Computed minimum direct gaps of crystals that contain oxygen

We calculate the minimum direct gaps of 11 crystals that contain oxygen with LDA, using VASP, and collect the results in the table below. Before these calculations, we relax the crystal structures with PBEsol. Unlike the other columns, the mean atomic mass results from the formula alone.

| crystal | minimum direct gap (eV) | mean atomic mass (u) |
|---|---|---|
| Mg2Cd3Hg3O8 (Pm) | 0.1 | 69.73 |
| SnO2 (P2_1/c) | 0.5 | 50.24 |
| AgNbO3 (cubic perovskite) | 1.5 | 49.75 |
| SnO2 (I4/mmm) | 1.7 | 50.24 |
| Ta2NbSbO10 (Pmm2) | 1.7 | 52.61 |
| ScAl2InO6 (P2_1/c) | 2.6 | 30.97 |
| ZrTiO4 (P2/c) | 2.8 | 33.85 |
| TiGeO4 (P-3m1) | 3.0 | 30.75 |
| YTaO4 (P2/c) | 4.3 | 55.64 |
| Sc3AlO6 (R3) | 4.4 | 25.78 |
| SiO2 (P6_222) | 5.5 | 20.03 |

Sorting by mean atomic mass, we find that the minimum direct gap mostly falls as the mean atomic mass rises. A case that does not fit is the comparison of YTaO4 (mean atomic mass 55.64 u, minimum direct gap 4.3 eV) with AgNbO3 (mean atomic mass 49.75 u, minimum direct gap 1.5 eV), where the higher mean atomic mass is accompanied by a larger minimum direct gap. The minimum direct gap spans from 0.1 eV for Mg2Cd3Hg3O8 to 5.5 eV for SiO2.